The substitution energy, gap between filled and empty levels and distance to the site's neighbours shown for the following 8 sulfur-doped crystals were obtained by calculation, with rVV10 as the method and the unnamed code as the code.

```
crystal,crystal structure,defect,substitution energy (eV),gap between filled and empty levels (eV),mean distance to neighbours (Å)
SrBi2O4,C2/m,"S-doped, cell of 28 atoms",1.85,2.27,2.506
GeSe,Pnma,"S-doped, cell of 32 atoms",-0.31,0.88,2.498
MgCl2,CdI2 type,"S-doped, +1% biaxial strain in the (0001) plane, cell of 54 atoms",2.96,0.80,2.513
WMoTe2Se2,P3m1,"S-doped, cell of 36 atoms",-0.54,0.47,2.456
Bi3SbTe5Se,R3m,"S-doped, cell of 40 atoms",-0.08,0.23,2.837
Bi2Se3,R-3m,"S-doped, cell of 35 atoms",-0.21,0.12,3.075
BiTe,P-3m1,"S-doped, cell of 36 atoms",-0.19,0.06,2.846
As2Te3,R-3m,"S-doped, cell of 35 atoms",0.57,0.00,3.159
```

The gap between filled and empty levels is largest for S-doped SrBi2O4 and smallest for S-doped As2Te3, with values of 2.27 eV and 0.00 eV. Crystals with a larger gap between filled and empty levels tend to have a smaller distance to the site's neighbours. The trend does not hold for S-doped SrBi2O4 and S-doped WMoTe2Se2. Although S-doped SrBi2O4 has a larger gap between filled and empty levels (2.27 eV versus 0.47 eV), its distance to the site's neighbours is larger, at 2.506 Å compared with 2.456 Å. Each defect is neutral, and its energy is computed for atoms exchanged with the pure elements.